# Project table of point defects in crystals that contain zinc with maximum atomic spin moment, substitution energy, change in volume per atom and distance to the site's neighbours

Below are calculated maximum atomic spin moment, substitution energy, change in volume per atom and distance to the site's neighbours for 9 point defects in crystals that contain zinc. The method throughout is r2SCAN+rVV10, and the code is the unnamed code.

```
crystal     crystal structure                      defect  max. spin moment of an atom (μB)  substitution energy (eV)  change in volume (%)  mean distance to neighbours (Å)
ZnAl2O4                spinel  Se-doped, cell of 56 atoms                             0.375                      10.8                  2.08                           2.1617
InGaZnO4                  R3m  Cr-doped, cell of 28 atoms                             2.643                      -1.0                 -2.38                           2.0397
Mg3Zn2CdO6               P31m  Cu-doped, cell of 36 atoms                             0.634                       2.8                 -0.11                           1.9648
ZnTe              zinc blende   P-doped, cell of 32 atoms                             0.423                       3.9                  1.28                           2.7812
ZnO                 rock salt  Ag-doped, cell of 32 atoms                             0.314                       3.7                  1.89                           2.2756
ZnCN2                   I-42d  Ge-doped, cell of 32 atoms                             0.112                       4.1                  5.99                           1.8537
Cu2ZnSnS4               I-42m  Fe-doped, cell of 32 atoms                             3.275                       0.8                 -0.18                           2.2978
ZnS               zinc blende  Cr-doped, cell of 32 atoms                             3.462                       1.3                  0.52                           2.3748
TiZnO3                    R3c  Cu-doped, cell of 40 atoms                             0.681                       2.2                 -0.08                           2.0882
```

The substitution energy ranges from -1.0 eV for Cr-doped InGaZnO4 up to 10.8 eV for Se-doped ZnAl2O4. If you sort by change in volume per atom, you will see the substitution energy climb along with it for most of the crystals, though not for every one. An exception to watch for is Cr-doped ZnS. Its change in volume per atom of 0.52 % is above the -0.11 % of Cu-doped Mg3Zn2CdO6, and still its substitution energy (1.3 eV) is lower than that of Cu-doped Mg3Zn2CdO6 (2.8 eV). The defects are neutral, and their energies are for atoms exchanged with the pure elements.